### Crystals of space group I4mm: Young's modulus and Poisson's ratio

Here are Young's modulus and Poisson's ratio for 6 crystals of space group I4mm. All values come from PET-OMAD-S calculations run in UPET.

```
crystal	Young's modulus (GPa)	Poisson's ratio
SrAgGe3	56.3	0.351
SrAuGe3	63.1	0.349
SrCuGe3	70.1	0.325
Pd2Pt2SiGe3	115.8	0.374
Ti6TaNb5Al12	146.5	0.302
MoSiGe	339.2	0.196
```

The Poisson's ratio runs from 0.196 for MoSiGe up to 0.374 for Pd2Pt2SiGe3. In most cases the crystal with the higher Poisson's ratio has the lower Young's modulus.

Compare Pd2Pt2SiGe3 with SrAuGe3: Poisson's ratio is 0.374 and 0.349, Young's modulus is 115.8 GPa and 63.1 GPa. So Pd2Pt2SiGe3 has the higher Poisson's ratio but the higher Young's modulus. Down the group the Poisson's ratio goes back and forth, as SrCuGe3 0.325, SrAgGe3 0.351, SrAuGe3 0.349 shows.